## Calculated mean nearest-neighbour distance and surface energy of films with (100) faces that contain sulfur

The mean nearest-neighbour distance and surface energy were calculated for 11 films with (100) faces that contain sulfur. The method is SevenNet-l3i5. The program is SevenNet 0.13.0.

```
crystal        crystal structure    film  mean nearest-neighbour distance (Å)  surface energy (J/m²)
TlBiSeS(100)                C2/m  15.1 Å                                2.916                   0.12
TlS(100)                  I4/mcm   3.8 Å                                2.754                   0.14
Sc2GeS4(100)               I-4m2   5.2 Å                                2.463                   0.19
Cd3TeSeS(100)               Imm2   4.4 Å                                2.569                   0.20
In4SeS5(100)                  C2   4.9 Å                                2.588                   0.30
CdSO4(100)                Pmn2_1   6.6 Å                                1.614                   0.31
ZnSO4(100)                   I-4   5.0 Å                                1.554                   0.33
InAg2BS4(100)                I-4  11.1 Å                                2.147                   0.46
BaZnSO(100)                 Cmcm   5.9 Å                                2.247                   0.56
TaInS2O2(100)               Cmmm  13.5 Å                                2.121                   0.69
Pd4S(100)                P-42_1c  10.2 Å                                2.375                   1.04
```

The surface energy and the mean nearest-neighbour distance tend to move in opposite directions. A higher surface energy mostly goes with a smaller mean nearest-neighbour distance. Compare Pd4S(100) and CdSO4(100). Pd4S(100) has a higher surface energy, 1.04 J/m² against 0.31 J/m². Yet its mean nearest-neighbour distance is larger, 2.375 Å against 1.614 Å. The trend likewise fails for In4SeS5(100) and Sc2GeS4(100). With 0.30 J/m², In4SeS5(100) has a higher surface energy than Sc2GeS4(100) at 0.19 J/m². But In4SeS5(100) has a larger mean nearest-neighbour distance: 2.588 Å against 2.463 Å.